## Results for boron interstitials: defect formation energy and maximum shift of a host atom

The defect formation energy and maximum shift of a host atom in this table rest on calculations with PBE in GPAW 26.7.0 and cover 13 boron interstitials.

| crystal | crystal structure | defect | defect formation energy (eV) | max. shift of a host atom (Å) |
|---|---|---|---|---|
| Hf3Ge2 | P4/mbm | B interstitial, cell of 31 atoms | -0.069 | 0.37 |
| MgAl2 | Cmmm | B interstitial, cell of 37 atoms | 0.954 | 0.23 |
| Al4In | I4/mmm | B interstitial, cell of 26 atoms | 1.036 | 0.25 |
| TiSi | Pnma | B interstitial, cell of 33 atoms | 1.405 | 0.23 |
| HfSi | Pnma | B interstitial, cell of 33 atoms | 1.775 | 0.28 |
| Ge | Pm-3m | B interstitial, cell of 33 atoms | 1.873 | 0.07 |
| Ga3BAs4 | P-43m | B interstitial, cell of 33 atoms | 2.442 | 0.77 |
| ZnAg | CsCl type | B interstitial, cell of 33 atoms | 2.515 | 0.45 |
| CoSi | P2_13 | B interstitial, cell of 33 atoms | 3.094 | 0.30 |
| MnB2 | P6/mmm | B interstitial, cell of 25 atoms | 4.086 | 0.41 |
| BPO4 | I-4 | B interstitial, cell of 31 atoms | 4.088 | 1.51 |
| Zr2TiN3 | P-3m1 | B interstitial, cell of 25 atoms | 4.164 | 0.48 |
| ZrB2 | P6/mmm | B interstitial, cell of 25 atoms | 7.721 | 0.71 |

- Crystals with a larger maximum shift of a host atom tend to have a higher defect formation energy as well, though not in every case.
- The B interstitial in Hf3Ge2 runs against this trend. Its maximum shift of a host atom is larger than that of the B interstitial in Ge (0.37 Å against 0.07 Å), yet its defect formation energy is lower (-0.069 eV against 1.873 eV).
- Likewise, the B interstitial in Ga3BAs4 has a larger maximum shift of a host atom than the B interstitial in MnB2 (0.77 Å against 0.41 Å) and still a lower defect formation energy (2.442 eV against 4.086 eV).
- Averaged over the 4 crystals that contain boron, the defect formation energy is 4.584 eV. The remaining crystals average 1.861 eV.
- No crystal here exceeds the B interstitial in ZrB2 in defect formation energy (7.721 eV), and none falls below the B interstitial in Hf3Ge2 (-0.069 eV).

Each defect is neutral, and its energy counts atoms as exchanged with the pure elements.